Crystals of space group Cc: calculated band gaps

Using PBE within VASP, we calculated the band gaps of 13 crystals of space group Cc. The results are collected in the table. All calculations were performed on structures previously relaxed at the PBEsol level. The mean atomic mass listed in the table is derived from the composition rather than from the calculations.

| crystal | band gap (eV) | mean atomic mass (u) |
|---|---|---|
| ZnSiS3 | 2.57 | 37.93 |
| Fe2NiC | 0.00 | 45.60 |
| Al3As2P | 1.47 | 43.63 |
| Ge2PNO | 2.17 | 41.25 |
| Ga2Se3 | 1.10 | 75.27 |
| Si3Ge3N8 | 3.50 | 29.59 |
| GaInS3 | 1.34 | 56.14 |
| SiGe | 0.52 | 50.36 |
| AlInO3 | 2.36 | 37.96 |
| SnCO4 | 2.37 | 32.45 |
| GaCuSeS | 0.48 | 61.08 |
| AlGaInAs2P | 0.98 | 65.39 |
| GeSeS | 1.84 | 61.22 |

A larger band gap is, for the most part, accompanied by a lower mean atomic mass. One departure from the trend concerns Ga2Se3 and Fe2NiC: the band gap of Ga2Se3 is larger (1.10 eV versus 0.00 eV), yet its mean atomic mass (75.27 u) is higher than that of Fe2NiC (45.60 u). Averaged over the 3 crystals that contain oxygen, the band gap is 2.30 eV. The other crystals average 1.38 eV.

It should be borne in mind that such calculations do not indicate whether every crystal listed can be made. Some are known only on paper.